### Calculated lattice parameter c and band gap for crystals of space group P6_3mc

For 9 crystals of space group P6_3mc we calculated the lattice parameter c and band gap with r2SCAN+D4, using VASP 6.6.1, and the results are collected in the following table.

\begin{tabular}{lrr}
\hline
crystal & c (Å) & band gap (eV) \\
\hline
Ga2InSb3 & 21.89 & 0.0 \\
Al2TeSe & 17.04 & 1.3 \\
Ga2TeSe & 16.52 & 0.9 \\
Ga2SeS & 15.87 & 1.7 \\
Ga2InAs3 & 20.27 & 0.3 \\
BiTeI & 14.17 & 1.5 \\
In2TeSe & 17.53 & 0.6 \\
GaInS2 & 16.03 & 1.5 \\
Ga2InP3 & 19.54 & 1.3 \\
\hline
\end{tabular}

The band gap spans from 0.0 eV for Ga2InSb3 to 1.7 eV for Ga2SeS. Crystals with a larger lattice parameter c mostly have a smaller band gap. Ga2InP3 and Ga2TeSe go against this. Although Ga2InP3 has the larger lattice parameter c of the two, 19.54 Å against 16.52 Å, its band gap is larger, 1.3 eV against 0.9 eV.